The values in this table are effective hole mass and effective electron mass for 9 crystals of space group P3m1, calculated in GPAW at the LDA level. For the structures themselves, a relaxation with PBE+D3(BJ) was done first, and these calculations start from it. Keep in mind that the average atomic mass is simply worked out from the formula and involves no calculation of the crystal.

| crystal | hole mass (mₑ) | mean atomic mass (u) | electron mass (mₑ) |
|---|---|---|---|
| Hf2SeS3 | 0.277 | 88.69 | 0.512 |
| Mo2SeS3 | 0.785 | 61.18 | 0.553 |
| Sn2SeS3 | 0.592 | 68.76 | 0.334 |
| ZrSn4Se2S8 | 0.637 | 65.37 | 0.520 |
| GaInS2 | 0.240 | 62.17 | 0.136 |
| W2Mo2TeSe7 | 1.325 | 103.33 | 0.518 |
| Sn3Se5S | 0.563 | 87.01 | 0.259 |
| HfAsI | 0.953 | 126.77 | 0.492 |
| SnSeS | 0.623 | 76.58 | 0.301 |

The largest effective hole mass in the table belongs to W2Mo2TeSe7 (1.325 mₑ), and the smallest to GaInS2 (0.240 mₑ). If you compare effective electron masses and effective hole masses, the crystals with the larger effective electron masses mostly also have the larger effective hole masses. An example that does not fit is Hf2SeS3 against SnSeS: 0.512 mₑ against 0.301 mₑ in effective electron mass, but 0.277 mₑ against 0.623 mₑ in effective hole mass, so the effective hole mass of Hf2SeS3 is smaller. W2Mo2TeSe7 and Mo2SeS3 break the pattern as well. Although Mo2SeS3 has the larger effective electron mass (0.553 mₑ, compared with 0.518 mₑ for W2Mo2TeSe7), its effective hole mass of 0.785 mₑ is smaller than the 1.325 mₑ of W2Mo2TeSe7. Compare Hf2SeS3 with W2Mo2TeSe7: the effective electron mass is 0.512 mₑ versus 0.518 mₑ, nearly equal, but the effective hole mass is 0.277 mₑ versus 1.325 mₑ.